**Crystals of space group Cm compared by band gap and volume per atom**

This table gives the band gap and volume per atom of 7 crystals of space group Cm. The figures were calculated, using PBEsol within the unnamed code.

```
crystal,band gap (eV),volume per atom (Å³)
AlGaInBAs4,0.1,21.479
Si13Ge3,0.4,20.489
SrTiO3,2.0,11.755
YAl3N4,2.4,12.173
AlGa3O6,2.7,10.322
Al5Ga3N8,3.2,10.799
ScAl3N4,3.6,11.327
```

The band gap and the volume per atom tend to move in opposite directions: a larger band gap mostly goes with a smaller volume per atom. The trend does not hold for ScAl3N4 and AlGa3O6. Although the band gap of ScAl3N4 is larger (3.6 eV against 2.7 eV), its volume per atom of 11.327 Å³ is larger than the 10.322 Å³ of AlGa3O6. The largest volume per atom in the table belongs to AlGaInBAs4, at 21.479 Å³, and the smallest to AlGa3O6, at 10.322 Å³.